## Formation energy and mean nearest-neighbour distance of crystals that contain antimony

We calculated the formation energy and mean nearest-neighbour distance of 14 crystals that contain antimony with r2SCAN, using VASP 6.6.1, and collect the values below. The mean atomic mass listed here is derived from the formula rather than calculated.

```json
[
  {"crystal": "TlSbF8 (Amm2)", "mean atomic mass (u)": 47.81, "formation energy (eV/atom)": -2.240, "mean nearest-neighbour distance (Å)": 1.9849},
  {"crystal": "Ag6SbAsO8 (P23)", "mean atomic mass (u)": 60.74, "formation energy (eV/atom)": -0.719, "mean nearest-neighbour distance (Å)": 2.0089},
  {"crystal": "Ge2Sb2S5 (Cm)", "mean atomic mass (u)": 61.01, "formation energy (eV/atom)": -0.205, "mean nearest-neighbour distance (Å)": 2.4809},
  {"crystal": "LiZnSb (P4/nmm)", "mean atomic mass (u)": 64.69, "formation energy (eV/atom)": -0.399, "mean nearest-neighbour distance (Å)": 2.7834},
  {"crystal": "InB5Sb4As2 (P3m1)", "mean atomic mass (u)": 67.15, "formation energy (eV/atom)": 0.266, "mean nearest-neighbour distance (Å)": 2.2277},
  {"crystal": "Al2GaB3Sb6 (P3m1)", "mean atomic mass (u)": 73.89, "formation energy (eV/atom)": 0.240, "mean nearest-neighbour distance (Å)": 2.4110},
  {"crystal": "Ga3SbAs2 (P2/m)", "mean atomic mass (u)": 80.13, "formation energy (eV/atom)": 0.013, "mean nearest-neighbour distance (Å)": 2.6859},
  {"crystal": "In3SbP2 (I-4m2)", "mean atomic mass (u)": 88.03, "formation energy (eV/atom)": -0.282, "mean nearest-neighbour distance (Å)": 2.6208},
  {"crystal": "Ba4Y2ScSbSe10 (Cm)", "mean atomic mass (u)": 93.53, "formation energy (eV/atom)": -1.981, "mean nearest-neighbour distance (Å)": 2.8655},
  {"crystal": "Ga3InSb4 (P3m1)", "mean atomic mass (u)": 101.38, "formation energy (eV/atom)": -0.203, "mean nearest-neighbour distance (Å)": 2.6813},
  {"crystal": "TiOsSb (P31m)", "mean atomic mass (u)": 119.95, "formation energy (eV/atom)": -0.265, "mean nearest-neighbour distance (Å)": 2.5524},
  {"crystal": "Bi2SbSe3 (P-3m1)", "mean atomic mass (u)": 129.44, "formation energy (eV/atom)": -0.096, "mean nearest-neighbour distance (Å)": 3.0255},
  {"crystal": "In2Au2SnSb (R3m)", "mean atomic mass (u)": 144.01, "formation energy (eV/atom)": -0.141, "mean nearest-neighbour distance (Å)": 2.8614},
  {"crystal": "LaAuBiSb (Pmm2)", "mean atomic mass (u)": 166.66, "formation energy (eV/atom)": -0.796, "mean nearest-neighbour distance (Å)": 3.0741}
]
```

- The table shows a tendency for the mean atomic mass to rise along with the mean nearest-neighbour distance.
- Compare LiZnSb and TiOsSb: the mean nearest-neighbour distance is 2.7834 Å for LiZnSb and 2.5524 Å for TiOsSb, while the mean atomic mass is 64.69 u and 119.95 u. Against the tendency, the mean atomic mass of LiZnSb is lower.
- LaAuBiSb reaches the largest mean nearest-neighbour distance in the table (3.0741 Å), while TlSbF8 has the smallest (1.9849 Å).

These results say nothing about whether every crystal here can be made. Some of them exist only on paper.